The values of elastic constant C11, volume per atom, elastic constant C44 and shear modulus below were calculated, not measured. They cover 6 crystals of space group P-3m1 and were obtained with r2SCAN in the unnamed code.

```
crystal   C11 (GPa)  volume per atom (Å³)  C44 (GPa)  shear modulus (GPa)
LaMg2Ge2       95.4                25.149         33                 29.0
Ag3Br2Cl       59.5                23.213         12                  9.6
TiNb2C3       570.3                10.895        222                209.4
Pb3SeS2        95.0                27.562         46                 31.1
Ge3SeS2       129.3                20.462         69                 51.2
Gd2O3         248.6                14.195         80                 49.8
```

The volume per atom ranges from 10.895 Å³ for TiNb2C3 to 27.562 Å³ for Pb3SeS2. Sorting by the elastic constant C11 roughly sorts the crystals by the volume per atom in reverse. LaMg2Ge2 and Ag3Br2Cl go against the tendency. The elastic constant C11 is higher for LaMg2Ge2, at 95.4 GPa against 59.5 GPa. Its volume per atom is still larger, at 25.149 Å³ against 23.213 Å³.